**Crystals of three elements: calculated density and volume per atom**

For 17 crystals of three elements, the density and volume per atom were calculated with the chgnet package at the CHGNet 0.3.0+D3(BJ) level. The results are given in the table. The mean atomic mass is not a result of the calculations but follows directly from the chemical formula.

```
crystal          structure  density (g/cm³)  volume per atom (Å³)  mean atomic mass (u)
HfSn3Se8             P-3m1              6.5                24.669                    97
W2SeS3                C2/m              8.2                18.235                    90
Rb2SnBr6             Fm-3m              4.2                33.780                    85
K2PtBr6             P4/mnc              4.8                29.009                    84
PbZrO3                Amm2              7.7                14.972                    69
Ga4Se3S               P3m1              4.9                23.004                    68
Ga2AsP                P3m1              4.8                21.262                    61
MgSn5O6               P4mm              5.9                16.662                    59
MgAgP                 Pnma              5.3                16.905                    54
LaSb5O12              R-3m              6.2                14.009                    52
Ca3SnO               Pm-3m              3.8                22.122                    51
TaNbO5              P2_1/m              5.9                14.173                    51
Rb2SnF6              P-3m1              4.2                17.583                    45
AlCuS2               I-42d              3.6                17.941                    39
CaSiO3    cubic perovskite              4.2                 9.136                    23
AlB3N4                Pmm2              2.4                 9.891                    14
H4NF                P6_3mc              1.0                 9.995                     6
```

A higher mean atomic mass is, in most cases, accompanied by a higher density. A departure from this tendency is seen for Rb2SnBr6 and LaSb5O12. Although the mean atomic mass of Rb2SnBr6 (85 u) is higher than that of LaSb5O12 (52 u), its density is lower, at 4.2 g/cm³ against 6.2 g/cm³. For Rb2SnBr6, the mean atomic mass is higher than for LaSb5O12, yet the density is lower. This follows from the larger volume per atom of Rb2SnBr6, with 33.780 Å³ against 14.009 Å³. Since density equals mean atomic mass divided by volume per atom, the heavier mass is more than compensated. For K2PtBr6 relative to MgSn5O6, too, the tendency is not observed. With 84 u against 59 u, the mean atomic mass of K2PtBr6 is higher, whereas its density of 4.8 g/cm³ is lower than the value of 5.9 g/cm³ found for MgSn5O6. Although heavier atoms are found in K2PtBr6 than in MgSn5O6, K2PtBr6 is the less dense of the two. This is explained by the space the atoms occupy: the volume per atom is 29.009 Å³ for K2PtBr6 against 16.662 Å³ for MgSn5O6. As density is the mean atomic mass divided by the volume per atom, the larger volume outweighs the heavier atoms. Among the crystals listed, the density is highest for W2SeS3, at 8.2 g/cm³, and lowest for H4NF, at 1.0 g/cm³. When the crystals are divided according to whether they contain selenium, mean densities of 6.5 g/cm³ (for the 3 that do) and 4.6 g/cm³ (for the others) are found.